## Calculated change in volume per atom and distance to the site's neighbours of point defects in crystals that contain phosphorus

The table lists the change in volume per atom and distance to the site's neighbours of 12 point defects in crystals that contain phosphorus. All values were calculated with PBE in VASP.

```json
[
  {"crystal": "AlGa2In3P6", "crystal structure": "P3m1", "defect": "Si-doped, cell of 36 atoms", "change in volume (%)": -0.1, "mean distance to neighbours (Å)": 2.3353},
  {"crystal": "AlIn5P6", "crystal structure": "Pm", "defect": "Hg-doped, cell of 24 atoms", "change in volume (%)": -0.2, "mean distance to neighbours (Å)": 2.5596},
  {"crystal": "AlP", "crystal structure": "wurtzite", "defect": "Te-doped, cell of 36 atoms", "change in volume (%)": 1.8, "mean distance to neighbours (Å)": 2.6822},
  {"crystal": "Ga2AsP", "crystal structure": "P-4m2", "defect": "12.5% Si, +1% biaxial strain in the (001) plane", "change in volume (%)": 0.3, "mean distance to neighbours (Å)": 2.4145},
  {"crystal": "GaInAsP", "crystal structure": "P3m1", "defect": "12.5% Hg", "change in volume (%)": -0.6, "mean distance to neighbours (Å)": 2.5707},
  {"crystal": "P3N5", "crystal structure": "Imm2", "defect": "16.7% Si", "change in volume (%)": 1.8, "mean distance to neighbours (Å)": 1.6999},
  {"crystal": "In5As2P3", "crystal structure": "I-4m2", "defect": "20% Si", "change in volume (%)": -5.4, "mean distance to neighbours (Å)": 2.4154},
  {"crystal": "MnNiP", "crystal structure": "P-62m", "defect": "Se-doped, cell of 27 atoms", "change in volume (%)": 2.3, "mean distance to neighbours (Å)": 2.5059},
  {"crystal": "AlGa5Sb3P3", "crystal structure": "P3m1", "defect": "5% Ge", "change in volume (%)": 0.4, "mean distance to neighbours (Å)": 2.5968},
  {"crystal": "Al3In3Sb4P2", "crystal structure": "P3m1", "defect": "N-doped, cell of 36 atoms", "change in volume (%)": -2.5, "mean distance to neighbours (Å)": 2.2976},
  {"crystal": "GaP", "crystal structure": "R3m", "defect": "Cd-doped, +1.6% biaxial strain in the (111) plane, cell of 32 atoms", "change in volume (%)": 0.5, "mean distance to neighbours (Å)": 2.5356},
  {"crystal": "InP3", "crystal structure": "R-3m", "defect": "16.7% As", "change in volume (%)": 2.8, "mean distance to neighbours (Å)": 2.3545}
]
```

Looking at the distance to the site's neighbours and the change in volume per atom together, we find no clear relation between them. Of the crystals in the table, 3 contain arsenic. On average, their change in volume per atom is -1.9 %. For the remaining ones it is 0.8 %. A similar distance to the site's neighbours does not mean a similar change in volume per atom. Ga2AsP with 12.5% Si and In5As2P3 with 20% Si have 2.4145 Å and 2.4154 Å for distance to the site's neighbours. For change in volume per atom they have 0.3 % and -5.4 %.